Listed below are the calculated mean nearest-neighbour distance and basal-plane Drude plasma energy of 12 crystals of space group I4/mmm. All values come from PBEsol calculations carried out in GPAW 26.7.0.

\begin{tabular}{lrr}
\hline
crystal & mean nearest-neighbour distance (Å) & basal-plane Drude plasma energy (eV) \\
\hline
Hf2Hg & 3.025 & 4.29 \\
LaRu2Si2 & 2.549 & 3.44 \\
V2Ga & 2.560 & 4.52 \\
TaPd3 & 2.742 & 4.63 \\
BaRh2As2 & 2.634 & 4.07 \\
Cu2Ag & 2.565 & 8.56 \\
Al3Ag & 2.856 & 10.26 \\
Al & 2.663 & 12.33 \\
LaPt2B2C & 1.953 & 4.73 \\
Zr2Cd & 3.027 & 4.35 \\
NbMo2 & 2.729 & 7.69 \\
CuPt3 & 2.720 & 5.25 \\
\hline
\end{tabular}

The mean nearest-neighbour distance and the basal-plane Drude plasma energy show no clear relation in this table.